Table of density of states near the Fermi level and surface energy for films that contain titanium

The values of density of states near the Fermi level and surface energy in this table are calculated, not measured. They come from PBEsol runs in VASP for 17 films that contain titanium.

```
crystal          crystal structure    film  DOS within 0.2 eV of the Fermi level (states/eV per atom)  surface energy (J/m²)
Ti2Ga(10-10)              P6_3/mmc   7.7 Å                                                        1.6                  2.340
Ti2O3(0001)                   R-3c   4.6 Å                                                        0.6                  1.302
HfTi2N3(001)                  Immm  18.3 Å                                                        0.4                  2.965
Ti3Be2Ga(10-10)              P-3m1   7.3 Å                                                        1.2                  2.193
Ti2InC(11-20)             P6_3/mmc   6.2 Å                                                        0.9                  2.406
TiNiSi2(001)                  Pmmn  14.5 Å                                                        0.6                  1.386
TiAl(100)                   P4/nmm   5.6 Å                                                        1.0                  1.663
Ti9Se2(010)                   Pbam   7.7 Å                                                        1.5                  1.588
HfTi2V2N5(001)                Immm   7.5 Å                                                        0.7                  2.853
ZrTiS2(110)                   P4mm   7.4 Å                                                        0.7                  0.708
TiGe2(010)                    Fddd   4.3 Å                                                        0.7                  1.646
TiW4(001)                     C2/m   8.2 Å                                                        0.9                  4.027
TiAl6Ni(010)                  C2/m   9.8 Å                                                        0.6                  1.463
TiAl2N3(010)                  Pmmn   8.2 Å                                                        0.1                  1.572
HfTiSi4(001)                  P2/c   8.4 Å                                                        0.5                  2.385
TiAl2Ag(110)                P4/mmm   4.1 Å                                                        0.8                  1.472
HfTi(010)                       Cm   7.6 Å                                                        1.1                  1.992
```

The highest density of states near the Fermi level here is 1.6 states/eV per atom, for Ti2Ga(10-10). The lowest is 0.1 states/eV per atom, for TiAl2N3(010). These data show no clear trend of surface energy with density of states near the Fermi level. The mean density of states near the Fermi level is 0.4 states/eV per atom for the 3 crystals that contain nitrogen. It is 0.9 states/eV per atom for the remaining ones.